Listed in this table are 6 crystals that contain oxygen, together with their effective electron mass, density and minimum optical phonon frequency. All values were calculated with optB88-vdW using CP2K 2026.2.

```
crystal	structure	electron mass (mₑ)	density (g/cm³)	min. optical phonon at Γ (cm⁻¹)
KNbO3	R3m	0.75	4.51	180.2
BaTiO3	P4mm	0.63	5.80	-144.5
BiBrO	P4/nmm	0.36	7.68	55.1
SnO2	rutile	0.15	6.59	133.5
SrSnO2	P4mm	0.74	5.51	135.4
CaSnO2	P4mm	0.41	4.33	148.4
```

Taken as a whole, the table shows a lower minimum optical phonon frequency for crystals whose density is higher. The tendency does not hold for KNbO3 and CaSnO2. With a density of 4.51 g/cm³, KNbO3 lies above CaSnO2 at 4.33 g/cm³, yet the minimum optical phonon frequency of KNbO3 is higher, with 180.2 cm⁻¹ against 148.4 cm⁻¹. The highest minimum optical phonon frequency in the table belongs to KNbO3 (180.2 cm⁻¹). The lowest is that of BaTiO3 (-144.5 cm⁻¹).

By convention, an imaginary phonon frequency is reported in the table as a negative value. A structure that shows one is not stable in this form.